Computed distance to the site's neighbours, gap between filled and empty levels and substitution energy for cadmium-doped crystals

Calculations with r2SCAN, run in the unnamed plane-wave code, provide the distance to the site's neighbours, gap between filled and empty levels and substitution energy of the 8 cadmium-doped crystals below.

| crystal | crystal structure | defect | mean distance to neighbours (Å) | gap between filled and empty levels (eV) | substitution energy (eV) |
|---|---|---|---|---|---|
| CuAgHgSiSe4 | I-4 | Cd-doped, cell of 32 atoms | 2.695 | 0.24 | −1.0 |
| AlAgHg2S4 | I-42m | Cd-doped, cell of 40 atoms | 2.575 | 0.00 | −0.2 |
| La2Zn2SbAsO2 | P4mm | Cd-doped, cell of 32 atoms | 2.863 | 0.55 | 0.3 |
| ZnCu2GeS4 | I-42m | Cd-doped, cell of 40 atoms | 2.524 | 0.78 | 0.4 |
| Mg2AlAgTe4 | I-42m | Cd-doped, cell of 40 atoms | 2.815 | 0.00 | 1.3 |
| NaLuS2 | R-3m | Cd-doped, cell of 28 atoms | 2.848 | 0.00 | 3.0 |
| AlGa5N6 | P3m1 | Cd-doped, cell of 48 atoms | 2.148 | 0.00 | 4.1 |
| Li2O | Pnma | Cd-doped, cell of 48 atoms | 2.347 | 0.44 | 5.0 |

Averaged over the 3 crystals that contain aluminium, the gap between filled and empty levels is 0.00 eV. The remaining crystals average 0.40 eV. No clear pattern connects the substitution energies in this table with the gaps between filled and empty levels.

The defects considered are neutral. Their energies take the pure elements as the reservoir for exchanged atoms.